I calculated the volume per atom and density of 15 crystals that contain sodium with PBE, using VASP 6.6.1, and the values are collected below. I list the mean atomic mass for reference. It comes from the formula, not from the calculations.

```
crystal	structure	volume per atom (Å³)	density (g/cm³)	mean atomic mass (u)
NaTaO	P-6m2	19.54	6.23	73
NaTe2	fluorite	31.52	4.88	93
NaInSe	P4/mmm	32.15	3.73	72
CsNaP2	P4/mmm	28.99	3.12	54
NaZr	zinc blende	35.33	2.68	57
KNaF2	R-3m	16.22	2.56	25
Na2LuSi	P6/mmm	44.27	2.33	62
NaV	rock salt	26.91	2.28	37
Na3OF	Pm-3m	17.12	2.02	21
NaAl	CsCl type	23.61	1.76	25
Na3Cl2	R-3c	29.49	1.57	28
Na2Al	R-3m	26.79	1.51	24
NaH	P-3m1	14.22	1.40	12
Na2H3	R-3c	14.49	1.12	10
NaH8	Pm-3m	7.07	0.81	3
```

The mean atomic mass and the volume per atom tend to go together: a higher mean atomic mass mostly comes with a larger volume per atom. This does not hold for NaTaO and Na3Cl2. With 73 u against 28 u, NaTaO has the higher mean atomic mass, yet its volume per atom is smaller: 19.54 Å³ against 29.49 Å³. Na2LuSi has the largest volume per atom in the table (44.27 Å³), and NaH8 has the smallest volume per atom (7.07 Å³). Split by whether they contain hydrogen, the crystals give mean volumes per atom of 11.93 Å³ (the 3 that do) and 27.66 Å³ (the rest).